Point defects in crystals that contain oxygen: calculated distance to the site's neighbours and change in volume per atom

Gathered in the table are 11 point defects in crystals that contain oxygen, together with their distance to the site's neighbours and change in volume per atom as calculated with UPET 0.3.1 using PET-OMat-S.

```
crystal,crystal structure,defect,mean distance to neighbours (Å),change in volume (%)
ScAlMgO4,R3m,"Pb-doped, cell of 28 atoms",2.19,6.22
Ba2LaTaO6,R-3,"P-doped, cell of 30 atoms",2.59,3.96
Sr2TiRuO6,I4/m,8.33% F,2.11,1.21
Ta2O5,Pmmn,2.5% Cl,2.48,1.19
Zn3CdO4,P3m1,"F-doped, cell of 48 atoms",2.26,1.05
MgZnO2,P3m1,"Ga-doped, cell of 32 atoms",1.92,0.79
KLaRuO4,I4mm,"25% N, +3% biaxial strain in the (001) plane",1.87,-0.21
SrZrO3,Pnma,12.5% Na,2.84,-0.42
SrCaW2O8,I-4,"Ta-doped, cell of 24 atoms",1.88,-0.43
LiSn2SbO6,R3,"In-doped, cell of 30 atoms",2.24,-0.46
Sr3V2O8,R-3m,"In-doped, cell of 26 atoms",2.75,-1.15
```

Across the table, the distance to the site's neighbours and the change in volume per atom appear largely unrelated. The largest distance to the site's neighbours in the set belongs to SrZrO3 with 12.5% Na (2.84 Å), and the smallest to KLaRuO4 with 25% N (1.87 Å).